This data set lists the distance to the site's neighbours and change in volume per atom of 17 point defects in crystals that contain oxygen, all calculated with PBEsol in VASP.

| crystal | crystal structure | defect | mean distance to neighbours (Å) | change in volume (%) |
|---|---|---|---|---|
| CdO | rock salt | 25% Cr | 2.3158 | -4.73 |
| Na6BrClO2 | Fm-3m | S-doped, cell of 40 atoms | 3.0907 | -0.21 |
| AgReO4 | I4_1/a | Tc-doped, cell of 24 atoms | 1.7267 | -0.88 |
| MnGeO3 | R-3 | Sn-doped, cell of 40 atoms | 2.0661 | 1.93 |
| Sr3Sn2O7 | Cmcm | Sb-doped, cell of 24 atoms | 2.0568 | 1.71 |
| Mg5ZnO6 | P31m | 20% Ga | 1.9153 | 2.70 |
| Ta2VO6 | P4_2/mnm | Bi-doped, cell of 36 atoms | 2.2740 | 3.80 |
| La2TaNbO8 | P2 | Lu-doped, cell of 24 atoms | 2.3801 | -3.30 |
| SiO2 | P4_12_12 | 25% B | 1.4570 | -12.51 |
| HfTiO4 | C2/m | 25% Bi | 2.2129 | 5.42 |
| Zr3SiO8 | Cmmm | Bi-doped, cell of 24 atoms | 2.2270 | 2.28 |
| CdSnO3 | R32 | Ga-doped, cell of 30 atoms | 2.0948 | -1.60 |
| Ba2HfPbO6 | P4/mmm | Sb-doped, cell of 40 atoms | 2.0198 | -0.29 |
| ScTaO4 | I-4m2 | 5% F | 2.2324 | 0.76 |
| ZnCdO2 | P3m1 | P-doped, cell of 32 atoms | 2.2670 | 3.25 |
| YScSi2O7 | C2 | 4.76% N | 1.7070 | 0.91 |
| Rh2O3 | R-3c | 4.17% N | 1.9784 | -0.15 |

The largest distance to the site's neighbours in the table belongs to S-doped Na6BrClO2, at 3.0907 Å. The smallest belongs to SiO2 with 25% B, at 1.4570 Å. Knowing the distance to the site's neighbours of a crystal in this set does not tell you much about its change in volume per atom. Among the crystals, 3 contain silicon. Their mean distance to the site's neighbours is 1.7970 Å, compared with 2.1879 Å for the others.